Calculated values, PBE+D3(BJ) in VASP 6.6.1: band gap, density of states near the Fermi level, mean nearest-neighbour distance and formation energy for 9 crystals that contain cadmium, one row per crystal.

| crystal | band gap (eV) | DOS within 0.2 eV of the Fermi level (states/eV per atom) | mean nearest-neighbour distance (Å) | formation energy (eV/atom) |
|---|---|---|---|---|
| CdHgAsF (P-6m2) | 0.00 | 0.2 | 2.57 | -0.6228 |
| CdHgPF (P-6m2) | 0.00 | 0.1 | 2.49 | -0.6313 |
| ZnCdSn2O4 (Pmm2) | 0.00 | 0.1 | 2.10 | -1.0772 |
| CdPtSb3 (I4mm) | 0.00 | 0.5 | 2.87 | 0.0373 |
| In2CdGeO6 (P-6m2) | 0.00 | 0.1 | 2.01 | -1.3544 |
| Ga2CdPbO6 (P-3m1) | 0.00 | 0.3 | 2.03 | -1.3345 |
| CdGeI2O2 (Pmm2) | 0.00 | 0.2 | 2.30 | -0.9085 |
| CdBi2 (I4/mmm) | 0.00 | 0.6 | 3.31 | 0.0937 |
| CdGeP2 (R3m) | 0.00 | 0.3 | 2.36 | 0.0736 |

The mean nearest-neighbour distance of CdBi2, 3.31 Å, is the largest mean nearest-neighbour distance here, while that of In2CdGeO6, 2.01 Å, is the smallest mean nearest-neighbour distance. Where the formation energy is higher, the mean nearest-neighbour distance is usually larger too. The rule is not strict. One exception is CdGeP2: its formation energy is higher than that of CdHgAsF (0.0736 eV/atom against -0.6228 eV/atom), yet its mean nearest-neighbour distance is smaller (2.36 Å against 2.57 Å).